**Calculated Fermi velocity and density of states near the Fermi level for crystals of three elements**

The table lists the Fermi velocity and density of states near the Fermi level of 13 crystals of three elements, calculated with PBE in CP2K. Before these calculations, PBEsol relaxes the crystal structures. The mean atomic mass is not a result of the calculations but follows from the formula.

| crystal | structure | mean atomic mass (u) | mean Fermi velocity (×10⁵ m/s) | DOS within 0.2 eV of the Fermi level (states/eV per atom) |
|---|---|---|---|---|
| NbAlMo | P3m1 | 72 | 4.2 | 0.55 |
| CrNiSe2 | P-3m1 | 67 | 3.4 | 0.53 |
| NbVN2 | P4/mmm | 43 | 4.8 | 0.73 |
| Ni2AuSn | Heusler | 108 | 6.7 | 0.53 |
| AlCu2Ru | Heusler | 64 | 3.8 | 0.60 |
| NaVSe2 | R-3m | 58 | 0.9 | 1.09 |
| Mn2AlAu | Pmmm | 83 | 3.2 | 0.74 |
| TaRuP2 | Pmm2 | 86 | 4.2 | 0.47 |
| HfPbO2 | R3m | 104 | 5.9 | 0.35 |
| AlCoRu | I4mm | 62 | 3.1 | 0.71 |
| VNiSi | half-Heusler | 46 | 1.4 | 1.27 |
| NbGa2Ru | I-4m2 | 83 | 3.9 | 0.52 |
| NbWC2 | Imm2 | 75 | 3.4 | 0.56 |

- VNiSi has the highest density of states near the Fermi level in the table, 1.27 states/eV per atom, and HfPbO2 the lowest, 0.35 states/eV per atom.
- The table shows a tendency for the density of states near the Fermi level to decrease as the mean atomic mass increases.
- Mn2AlAu and CrNiSe2 go against this tendency: Mn2AlAu has the higher mean atomic mass (83 u against 67 u), yet its density of states near the Fermi level is higher (0.74 states/eV per atom against 0.53 states/eV per atom).
- The tendency fails again for Ni2AuSn against TaRuP2. With 108 u, Ni2AuSn has a higher mean atomic mass than TaRuP2 with 86 u, while its density of states near the Fermi level, 0.53 states/eV per atom, is higher than the 0.47 states/eV per atom of TaRuP2.
- The 3 crystals that contain vanadium have a mean density of states near the Fermi level of 1.03 states/eV per atom, the others one of 0.56 states/eV per atom.